For 11 crystals of space group Cmmm that contain oxygen, band gaps were calculated with PBE in GPAW and are tabulated below. Prior to these runs, each structure was relaxed with PBEsol. The mean atomic mass is taken from the formula rather than computed.

```
crystal	mean atomic mass (u)	band gap (eV)
TiC3O8	17.7	0.822
TiCO4	20.6	0.000
NbVO4	34.6	0.000
Zr3SiO8	35.8	2.558
SiGeSn2O8	38.8	1.478
Zr3GeO8	39.5	2.389
HfGe2SnO8	47.5	1.844
WGeO4	53.4	0.000
NbWO4	56.8	0.000
Hf3GeO8	61.3	2.525
Hf3WO8	70.6	0.000
```

Averaged over the 3 crystals that contain tungsten, the band gap is 0.000 eV. For the rest it is 1.452 eV. Here the mean atomic mass and the band gap are not clearly related.

Measured band gaps are usually larger than those from PBE.